For this sheet I ran PBEsol calculations in CP2K 2026.2 on 14 crystals that contain phosphorus. The table gives the resulting maximum zone-centre phonon frequency without LO shift, elastic constant C12 and elastic constant C13.

\begin{tabular}{lrrrr}
\hline
crystal & structure & max. phonon at Γ, no LO shift (cm⁻¹) & C12 (GPa) & C13 (GPa) \\
\hline
In2AsP & P-4m2 & 293 & 28 & 47.1 \\
BaPd2GeP & P4mm & 257 & 55 & 61.5 \\
GeSnPCl & R3m & 233 & 28 & 34.9 \\
ScAlP2 & P4/mmm & 346 & 69 & 43.8 \\
Al2AsP & R3m & 415 & 48 & 39.3 \\
BaTaPO2 & P4/mmm & 424 & 137 & 44.3 \\
AlInSbP & P3m1 & 334 & 38 & 31.0 \\
B2PN & R3m & 991 & 92 & 72.5 \\
TaNbPC & P-6m2 & 563 & 223 & 60.1 \\
Hf2P2S & P-3m1 & 358 & 46 & 55.2 \\
HfAlTlP2 & P-4m2 & 328 & 48 & 17.7 \\
Ta2PC & P6\_3/mmc & 655 & 129 & 194.8 \\
BaPd2SbP & P4mm & 282 & 30 & 42.4 \\
GaTlAsP & R3m & 328 & 38 & 31.8 \\
\hline
\end{tabular}

Crystals with a higher maximum zone-centre phonon frequency without LO shift mostly have a higher elastic constant C12 as well. The tendency does not hold for AlInSbP and BaPd2GeP: although the maximum zone-centre phonon frequency without LO shift of AlInSbP (334 cm⁻¹) is higher than that of BaPd2GeP (257 cm⁻¹), the elastic constant C12 of AlInSbP (38 GPa) is lower than that of BaPd2GeP (55 GPa). I find the highest maximum zone-centre phonon frequency without LO shift for B2PN (991 cm⁻¹) and the lowest for GeSnPCl (233 cm⁻¹).